# Table of distance to the site's neighbours and change in volume per atom for germanium-doped crystals

This table holds calculated distance to the site's neighbours and change in volume per atom for 10 germanium-doped crystals. The method was PET-OMat-S, run in UPET.

| crystal | crystal structure | defect | mean distance to neighbours (Å) | change in volume (%) |
|---|---|---|---|---|
| SiO2 | I-42d | Ge-doped, cell of 24 atoms | 1.7480 | 0.34 |
| AuPO4 | C2/c | Ge-doped, cell of 36 atoms | 1.8311 | -3.01 |
| B2TeS2 | I4_1md | Ge-doped, cell of 30 atoms | 2.3670 | 4.37 |
| GaIn2P3 | P3m1 | Ge-doped, +0.5% biaxial strain in the (0001) plane, cell of 24 atoms | 2.3961 | -0.97 |
| LuRu2Si2 | I4/mmm | Ge-doped, cell of 25 atoms | 2.4444 | 0.72 |
| GaAlAs2 | Pmn2_1 | Ge-doped, cell of 32 atoms | 2.4463 | 0.27 |
| SrSi2 | P4_332 | Ge-doped, cell of 24 atoms | 2.4629 | 0.71 |
| CuInS2 | I-42d | Ge-doped, cell of 32 atoms | 2.4726 | -0.51 |
| MgSe | wurtzite | Ge-doped, cell of 48 atoms | 2.6836 | 0.69 |
| Zr5Ga2C3 | R-3m | Ge-doped, cell of 30 atoms | 3.1517 | -0.42 |

Ge-doped B2TeS2 has the largest change in volume per atom in the table, at 4.37 %. Ge-doped AuPO4 has the smallest, at -3.01 %. The table shows no clear relation between the distance to the site's neighbours and the change in volume per atom. Ge-doped B2TeS2 and Ge-doped GaIn2P3 have nearly the same distance to the site's neighbours, 2.3670 Å and 2.3961 Å. Their change in volume per atom differs clearly, 4.37 % against -0.97 %.